A computational survey of surface energy, mean nearest-neighbour distance, ionisation energy and band gap in films that contain gallium

This table lists 12 films that contain gallium together with their surface energy, mean nearest-neighbour distance, ionisation energy and band gap, each computed with HSE06 as implemented in the unnamed plane-wave code.

```
crystal            crystal structure    film  surface energy (J/m²)  mean nearest-neighbour distance (Å)  ionisation energy (eV)  band gap (eV)
TaGaO4(001)                     P2/c   7.4 Å                   1.51                                1.891                     7.8          4.608
NbGaO4(001)                     P2/c  12.4 Å                   1.30                                1.888                     7.9          4.291
Ga2O3(100)                      Pbcn   7.4 Å                   1.16                                1.885                     7.5          4.181
GaBiTeO6(11-20)                 P312   5.2 Å                   1.00                                1.882                     8.1          3.809
GaAlAs2(110)                   I-42d  18.0 Å                   0.76                                2.447                     5.6          1.548
SrAlGaS4(101)                 P4/nbm   9.2 Å                   0.68                                2.311                     6.7          3.576
GaAlSb2(110)                   I-42d  17.4 Å                   0.59                                2.653                     5.0          1.161
Al2Ga3SbP4(11-20)                R3m   3.9 Å                   0.57                                2.322                     6.0          2.535
SrAlGaSe4(101)                P4/nbm   7.2 Å                   0.57                                2.437                     6.3          2.919
Ga2GeTe(110)                   I-42d   4.2 Å                   0.45                                2.495                     5.4          1.689
ZnGaAgSe3(010)                    Cm   8.0 Å                   0.26                                2.419                     6.2          2.486
Ga2In2Te5S(010)                   Cm   8.3 Å                   0.21                                2.555                     5.9          2.130
```

A higher surface energy is, for the most part, accompanied by a smaller mean nearest-neighbour distance. GaAlSb2(110) and ZnGaAgSe3(010) run counter to this tendency. The surface energy of GaAlSb2(110) (0.59 J/m²) exceeds that of ZnGaAgSe3(010) (0.26 J/m²), whereas the mean nearest-neighbour distance of GaAlSb2(110) (2.653 Å) is larger than that of ZnGaAgSe3(010) (2.419 Å). Among the 4 crystals that contain oxygen, the mean surface energy is 1.24 J/m². The remaining crystals have a mean of 0.51 J/m².